## Calculated band gap, electron affinity and ionisation energy of sheets that contain chlorine

What follows is a table of 6 sheets that contain chlorine together with their band gap, electron affinity and ionisation energy, each value calculated with HSEsol in VASP. The structures used here were relaxed beforehand with PBE+D3(BJ), a separate method from the one used for the properties.

\begin{tabular}{lrrrr}
\hline
crystal & form & band gap (eV) & electron affinity (eV) & ionisation energy (eV) \\
\hline
MgCl2 & parallel, Cl over Mg & 7.19 & 2.009 & 9.197 \\
CdHgCl4 & single layer & 3.96 & 4.675 & 8.630 \\
NaBiCl4 & single layer & 3.69 & 4.619 & 8.314 \\
TiCdCl6 & single layer & 3.33 & 5.439 & 8.765 \\
ZrNCl & 2 layers & 2.81 & 4.513 & 7.319 \\
ZrTiN2Cl2 & 2 layers & 2.02 & 5.293 & 7.317 \\
\hline
\end{tabular}

For most pairs of crystals in the table, the one whose band gap is larger also has the higher ionisation energy. Not every pair fits the tendency. The band gap of CdHgCl4 (3.96 eV) is larger than that of TiCdCl6 (3.33 eV), but the ionisation energy of CdHgCl4, 8.630 eV, is lower than the 8.765 eV found for TiCdCl6.